**Work function and density of states near the Fermi level of single layers**

This table gathers calculated values of work function and density of states near the Fermi level for 10 single layers. The calculations used revPBE and were run in GPAW. We used structures previously relaxed at the PBE level.

\begin{tabular}{lrr}
\hline
crystal & work function (eV) & DOS within 0.2 eV of the Fermi level (states/eV per atom) \\
\hline
YCI & 4.281 & 0.30 \\
WMo3Te8 & 4.328 & 0.20 \\
TaSnSe3S & 5.182 & 0.40 \\
NbSnSe3S & 5.224 & 0.41 \\
Ti2WSn2Se10 & 5.237 & 0.39 \\
VSnSe3S & 5.421 & 0.46 \\
GePbSe2S2 & 5.767 & 0.24 \\
Nb2ReMoS8 & 5.788 & 0.30 \\
Nb2MoSnS8 & 5.875 & 0.39 \\
VSn2S6 & 5.930 & 0.36 \\
\hline
\end{tabular}

In this table, the density of states near the Fermi level and the work function show no clear relation. For the 6 crystals that contain tin, the density of states near the Fermi level averages 0.40 states/eV per atom. The other crystals average 0.26 states/eV per atom.